Calculated formation energy and elastic constant C33 of crystals of space group R3m

Here we consider 19 crystals of space group R3m and report their formation energy and elastic constant C33, which were calculated at the SevenNet-0 level with SevenNet 0.13.0. Note that the mean atomic mass is determined by the composition, not by the calculations. Whether all of these crystals can be prepared is not something these calculations can show, and a number of them exist only on paper.

\begin{tabular}{lrrr}
\hline
crystal & formation energy (eV/atom) & mean atomic mass (u) & C33 (GPa) \\
\hline
BaSnO2 & -1.84 & 72.01 & 59 \\
Al2Cd3O6 & -1.74 & 44.29 & 254 \\
LaLuCO & -1.66 & 85.47 & 173 \\
Zn2Ga2CdO6 & -1.52 & 43.51 & 256 \\
Zn4SnO5 & -1.34 & 46.02 & 177 \\
Al4InN5 & -1.06 & 29.28 & 389 \\
Zn3Cu2O5 & -1.04 & 40.32 & 178 \\
BaZrNi2Sb2 & -0.71 & 98.24 & 75 \\
MgInAsSe & -0.69 & 73.25 & 74 \\
Mg2Hg3SeS4 & -0.60 & 85.76 & 75 \\
CdPbTeSe & -0.46 & 131.55 & 70 \\
Ti4CrFe2Co & -0.40 & 51.76 & 223 \\
TaWCN & -0.36 & 97.70 & 118 \\
Al3Ga2BiAs4 & -0.33 & 72.91 & 98 \\
Al2SbAs & -0.32 & 62.66 & 99 \\
HgPbTeSe & -0.30 & 153.59 & 44 \\
Li2Cd2PN & -0.15 & 47.28 & 104 \\
ZnGeN2 & -0.08 & 41.51 & 296 \\
SiGe4SnN8 & -0.05 & 39.24 & 409 \\
\hline
\end{tabular}

Of all entries, SiGe4SnN8 shows the highest elastic constant C33 and HgPbTeSe the lowest. In most cases, a crystal with a higher elastic constant C33 than another has a lower mean atomic mass.

Not every pair follows this pattern. Although TaWCN has a higher elastic constant C33 than BaSnO2, 118 GPa versus 59 GPa, its mean atomic mass of 97.70 u is higher than that of BaSnO2, which is 72.01 u. Averaged over the 5 crystals that contain nitrogen, the elastic constant C33 is 263 GPa, while the remaining crystals average 132 GPa.